## Computed electron affinity, ionisation energy and minimum direct gap for a set of films that contain tellurium

We begin with a table of 13 films that contain tellurium and their electron affinity, ionisation energy and minimum direct gap. The values come from calculations with LDA, carried out in CP2K. Before these calculations, the structures had been relaxed with another method, PBE.

```
crystal           crystal structure    film  electron affinity (eV)  ionisation energy (eV)  minimum direct gap (eV)
MgTe(10-10)                wurtzite  16.0 Å                    3.97                   6.145                    2.176
CdPbTeSe(11-20)                 R3m   4.4 Å                    3.49                   5.444                    2.061
Na2Bi2TeS3(010)                  Cm   4.2 Å                    3.18                   5.066                    1.988
BiSb3Te4Se2(010)                 Cm   4.2 Å                    3.77                   5.257                    1.581
Cd3TeSeS(010)                    Cm   8.8 Å                    4.44                   5.795                    1.351
Zn3Cd2TeSe4(100)               Imm2   8.5 Å                    4.29                   5.617                    1.326
MgHg2Te2Se(100)               I-4m2   4.6 Å                    4.36                   5.641                    1.284
Cd3TeSe2(11-20)                P3m1   9.0 Å                    4.49                   5.693                    1.206
CdSnTe3(11-20)                  R3m   4.4 Å                    4.23                   5.248                    1.134
ZrGeTe4(110)                 Cmc2_1   3.8 Å                    4.08                   5.152                    1.123
Sc2GeTe3Se(100)                Imm2  11.6 Å                    4.52                   5.134                    0.876
CdSn2Te2Se(010)              P2_1/m   6.6 Å                    4.67                   5.117                    0.503
P2Te3(010)                     Pnma   5.8 Å                    4.65                   4.969                    0.461
```

The electron affinity and the minimum direct gap tend to move in opposite directions: where the electron affinity is larger, the minimum direct gap is mostly smaller. An exception is Cd3TeSeS(010). Its electron affinity (4.44 eV) is larger than that of ZrGeTe4(110) (4.08 eV), while its minimum direct gap (1.351 eV) is larger than that of ZrGeTe4(110) (1.123 eV). Likewise, MgTe(10-10) has a larger electron affinity than Na2Bi2TeS3(010) (3.97 eV and 3.18 eV), and still its minimum direct gap is larger, at 2.176 eV for MgTe(10-10) and 1.988 eV for Na2Bi2TeS3(010).